Using VASP, I obtained the density and lattice parameter a of 6 crystals of space group Pm-3m that contain hydrogen at the PBE+D3(BJ) level. These calculated values are listed in the table. I obtained the mean atomic mass from the chemical formula alone, not from the calculations.

| crystal | mean atomic mass (u) | density (g/cm³) | a (Å) |
|---|---|---|---|
| Li3TeH | 30 | 3.681 | 4.07 |
| Na3TeH | 40 | 3.276 | 4.64 |
| Li3HSe | 20 | 2.986 | 3.83 |
| Na3HSe | 30 | 2.832 | 4.44 |
| HCl4 | 29 | 2.810 | 4.39 |
| Li3HS | 11 | 1.790 | 3.68 |

The lattice parameter a and the mean atomic mass broadly go together in this table. A larger lattice parameter a usually comes with a higher mean atomic mass. This does not hold for HCl4 and Li3TeH. Although HCl4 has the larger lattice parameter a (4.39 Å against 4.07 Å), its mean atomic mass (29 u) is lower than that of Li3TeH (30 u). At 4.64 Å, the lattice parameter a of Na3TeH is the largest in the table. The smallest lattice parameter a, 3.68 Å, belongs to Li3HS.